For 14 crystals of four elements, estimated Vickers hardness, minimum optical phonon frequency and density were calculated with GFN1-xTB using tblite. The results are given below.

```
crystal      structure  estimated Vickers hardness (GPa)  min. optical phonon at Γ (cm⁻¹)  density (g/cm³)
Al3BAs2P2         P3m1                              5.60                               50              3.3
Al3Ga3AsP5          P1                              5.40                               85              3.3
Al2GaAsP2        I-4m2                              5.25                               78              3.3
Al7SbAs2P4          Cm                              4.82                               26              3.2
Al7InAs3P5          Cm                              4.71                               44              3.2
AlGa6As5P2          Cm                              4.53                               54              4.5
Ga4SbAsP2        P-42m                              4.49                               59              4.6
AlGa5As4P2        Pmm2                              4.20                               48              4.4
AlGa6Sb2As5         Cm                              4.02                               27              5.1
Al5InAs4P2        Pmm2                              3.88                               29              3.8
Al2Ga2SbAs3         Pm                              3.84                               31              4.7
AlIn2AsP2        I-4m2                              3.44                               32              4.4
GaIn4As2P3         R3m                              3.23                               24              4.9
Ga2In3As4P         R3m                              2.57                               11              5.3
```

Estimated Vickers hardness and density tend to move in opposite directions here. Crystals with a higher estimated Vickers hardness mostly show a lower density. Compared with Al5InAs4P2, AlGa6As5P2 has a higher estimated Vickers hardness (4.53 GPa against 3.88 GPa) but a higher density (4.5 g/cm³ against 3.8 g/cm³), contrary to the tendency. AlGa6Sb2As5 and AlIn2AsP2 also depart from the tendency. AlGa6Sb2As5 has the higher estimated Vickers hardness, 4.02 GPa compared with 3.44 GPa, but its density of 5.1 g/cm³ is higher than the 4.4 g/cm³ of AlIn2AsP2. With almost equal estimated Vickers hardness values, 3.88 GPa for Al5InAs4P2 and 3.84 GPa for Al2Ga2SbAs3, the two differ clearly in density: 3.8 g/cm³ against 4.7 g/cm³.